**Densities of states near the Fermi level of crystals of space group I4mm**

Calculated densities of states near the Fermi level for 7 crystals of space group I4mm follow. Method: MS2, program: VASP 6.6.1. The crystal structures used here had been relaxed with PBEsol. Mean atomic mass follows directly from composition and needs no calculation.

| crystal | mean atomic mass (u) | DOS within 0.2 eV of the Fermi level (states/eV per atom) |
|---|---|---|
| TiNbSn2O6 | 47 | 0.21 |
| TiTaNbC3 | 60 | 0.31 |
| TaSbS5 | 66 | 0.43 |
| HfTaNbC3 | 81 | 0.30 |
| TaSbSe5 | 100 | 0.42 |
| YZnPt | 116 | 0.43 |
| Cs2PbI5Br | 132 | 0.21 |

The 3 crystals that contain niobium have a mean density of states near the Fermi level of 0.27 states/eV per atom. The others average 0.37 states/eV per atom. Within these crystals, mean atomic mass says little about density of states near the Fermi level.